This table covers 9 crystals that contain zirconium. For each, it gives the volume per atom, band gap and effective electron mass. We calculated them with AM05 in VASP.

```
crystal           structure  volume per atom (Å³)  band gap (eV)  electron mass (mₑ)
CaZrO3                 P4mm                 14.12          3.451               0.658
SrZrO3     cubic perovskite                 14.18          3.295               0.489
BaZr2GeO6              Pmm2                 14.40          3.114               1.068
ZrHfSn2O8              Pmm2                 20.47          2.953               0.911
BaZr2SnO6              Pmm2                 14.59          2.743               0.798
Li4ZrPbO6                C2                 10.42          2.573               0.684
PbZrO3     cubic perovskite                 14.19          2.361               0.270
LiZr2SbO6            P4/mmm                 13.58          1.543               0.450
ZrHf3Se8              P-42m                 23.00          0.355               0.367
```

The smallest volume per atom belongs to Li4ZrPbO6 (10.42 Å³). The largest belongs to ZrHf3Se8 (23.00 Å³). There is no clear trend between the volume per atom and the band gap among these crystals.